Crystals that contain oxygen: net spin moments per atom

Below are the net spin moments per atom of 8 crystals that contain oxygen. They were calculated, not measured. The method was r2SCAN, and the program was VASP 6.6.1. The crystal structures had been relaxed with PBE+U before these calculations. The column of mean atomic mass was not calculated. It is derived from each formula.

```
crystal                net moment per atom (μB)  mean atomic mass (u)
MnHg3OF6 (P6_3mc)                          0.45                 71.52
CrCuSiO4 (Pnma)                            0.43                 29.66
Li4CoAg2O4 (P4_2/nmc)                      0.27                 33.31
K2VSi2O7 (C2/c)                            0.08                 24.78
Sr4MnRuO8 (Cmmm)                           0.07                 45.32
V2In2Tl2O7 (P-3m1)                         0.00                 65.56
Ta2MnFe2O8 (C2/c)                          0.00                 50.50
Ca2AlCoO5 (Ima2)                           0.00                 27.34
```

A crystal's mean atomic mass gives no clear hint of its net spin moment per atom in this set.